Overview of the calculated density of states near the Fermi level and distance to the site's neighbours of point defects in crystals that contain titanium

The table collects the calculated density of states near the Fermi level and distance to the site's neighbours of 13 point defects in crystals that contain titanium, obtained with r2SCAN as implemented in the unnamed plane-wave code.

| crystal | crystal structure | defect | DOS within 0.4 eV of the Fermi level (states/eV per atom) | mean distance to neighbours (Å) |
|---|---|---|---|---|
| Ti3Au | Pm-3n | Pd-doped, cell of 64 atoms | 1.000 | 2.8234 |
| TiTaO4 | I4_1md | Mn-doped, cell of 36 atoms | 0.201 | 2.1265 |
| Hf2Ti3N5 | I4/mmm | S-doped, cell of 50 atoms | 0.381 | 2.4059 |
| Ti3C2F | P-4m2 | As-doped, cell of 24 atoms | 0.607 | 2.4639 |
| ZrTiSi2 | Pmn2_1 | Ga-doped, cell of 32 atoms | 0.364 | 2.6839 |
| Zr3HfTiN5 | R3m | Nb-doped, cell of 40 atoms | 0.338 | 2.2670 |
| Ti5C2N3 | C2/m | 11.1% B | 0.300 | 2.1647 |
| TiTa2O6 | C2/m | 8.33% N | 0.288 | 2.0011 |
| Hf5TiN6 | P-3m1 | 4.17% C | 0.304 | 2.1822 |
| Ti2Ta2VC5 | R-3m | 25% Pb | 0.293 | 2.6623 |
| ZrTiPt2Si4 | Pm | 12.5% Au | 0.389 | 2.7380 |
| ZrTi2N3 | I4/mmm | Pb-doped, cell of 30 atoms | 0.364 | 2.4134 |
| TiS | WC type | P-doped, cell of 54 atoms | 0.330 | 2.4731 |

- Crystals with a larger distance to the site's neighbours tend to have a higher density of states near the Fermi level as well.
- An exception to this tendency is provided by Ti2Ta2VC5 with 25% Pb and S-doped Hf2Ti3N5: Ti2Ta2VC5 with 25% Pb has the larger distance to the site's neighbours of the two (2.6623 Å against 2.4059 Å), yet its density of states near the Fermi level (0.293 states/eV per atom) is lower than that of S-doped Hf2Ti3N5 (0.381 states/eV per atom).
- Values of the distance to the site's neighbours range from 2.0011 Å for TiTa2O6 with 8.33% N to 2.8234 Å for Pd-doped Ti3Au.